### Crystals of space group Pmn2_1 that contain germanium, calculated densities of states near the Fermi level

The table lists the densities of states near the Fermi level of 8 crystals of space group Pmn2_1 that contain germanium, calculated with r2SCAN in VASP 6.6.1. All calculations use structures relaxed earlier with PBEsol. Mean atomic masses follow from the formulas, not from the calculations.

\begin{tabular}{lrr}
\hline
crystal & mean atomic mass (u) & DOS within 0.2 eV of the Fermi level (states/eV per atom) \\
\hline
NiIrSiGe & 88 & 0.16 \\
CoPtSiGe & 89 & 0.18 \\
NiPtGe2 & 100 & 0.29 \\
Ir2SiGe & 121 & 0.44 \\
CoNiSiGe & 55 & 0.32 \\
TiNiGe2 & 63 & 0.39 \\
CoPdSiGe & 67 & 0.31 \\
Pd2SiGe & 78 & 0.23 \\
\hline
\end{tabular}

Ir2SiGe has the highest density of states near the Fermi level in the table (0.44 states/eV per atom), NiIrSiGe the lowest density of states near the Fermi level (0.16 states/eV per atom). Knowing the density of states near the Fermi level says little here about the mean atomic mass.